# Density, maximum zone-centre phonon frequency without LO shift and mean nearest-neighbour distance: values for crystals of space group P4mm

Calculations with PBE in CP2K 2026.2 supplied the density, maximum zone-centre phonon frequency without LO shift and mean nearest-neighbour distance shown below for 11 crystals of space group P4mm.

| crystal | density (g/cm³) | max. phonon at Γ, no LO shift (cm⁻¹) | mean nearest-neighbour distance (Å) |
|---|---|---|---|
| SrTiO3 | 4.912 | 549.87 | 2.08 |
| WMoSe6 | 4.209 | 354.35 | 2.36 |
| NiPtSiGe | 10.283 | 284.98 | 2.48 |
| BaHfFe2Si2 | 6.516 | 397.76 | 2.53 |
| NiPtRu2 | 13.895 | 240.46 | 2.63 |
| BaPd2AsP | 6.854 | 270.67 | 2.67 |
| LiBiSe2 | 6.056 | 189.88 | 2.71 |
| SrHfSb2Te2 | 7.227 | 141.96 | 3.10 |
| Ca4ZnBi | 3.590 | 216.56 | 3.22 |
| Ca4AlBi | 3.225 | 210.83 | 3.24 |
| Ca4InBi | 3.872 | 206.80 | 3.26 |

As a rule, though not without exceptions, the crystals whose maximum zone-centre phonon frequency without LO shift is higher have the smaller mean nearest-neighbour distance. The tendency does not hold for Ca4ZnBi and LiBiSe2. With a maximum zone-centre phonon frequency without LO shift of 216.56 cm⁻¹, Ca4ZnBi exceeds LiBiSe2 (189.88 cm⁻¹), while its mean nearest-neighbour distance of 3.22 Å is larger than the 2.71 Å of LiBiSe2.

Another exception concerns Ca4AlBi and SrHfSb2Te2. Of the two, Ca4AlBi has the higher maximum zone-centre phonon frequency without LO shift, 210.83 cm⁻¹ as opposed to 141.96 cm⁻¹, whereas its mean nearest-neighbour distance is larger: 3.24 Å for Ca4AlBi and 3.10 Å for SrHfSb2Te2. Crystals that contain bismuth, 4 in number, show a mean maximum zone-centre phonon frequency without LO shift of 206.02 cm⁻¹, compared with 320.01 cm⁻¹ for the rest. Of the crystals listed, SrTiO3 has the highest maximum zone-centre phonon frequency without LO shift, at 549.87 cm⁻¹, and SrHfSb2Te2 the lowest, at 141.96 cm⁻¹.